We have now completed LDA calculations in GPAW for 14 crystals of space group P-3m1 that contain carbon, and the table below gives the resulting density of states near the Fermi level and mean nearest-neighbour distance for each of them.

```
crystal	DOS within 0.2 eV of the Fermi level (states/eV per atom)	mean nearest-neighbour distance (Å)
Si2C	0.23	1.98
CrMoC2	0.43	2.07
Ti3C2	0.60	2.07
Ti2Nb4C3	0.84	2.14
Ta2Nb4C3	0.36	2.16
TiMoC2	0.51	2.17
Hf2TiC3	0.14	2.23
TaNbC2	0.44	2.24
Zr2TiC3	0.15	2.24
Hf2TaC3	0.23	2.25
Zr3C2	0.48	2.25
BaAl2C2	0.33	2.25
Nb2CS2	0.26	2.31
Sn3C	0.39	2.52
```

Knowing the density of states near the Fermi level of a crystal in this table tells us little about its mean nearest-neighbour distance.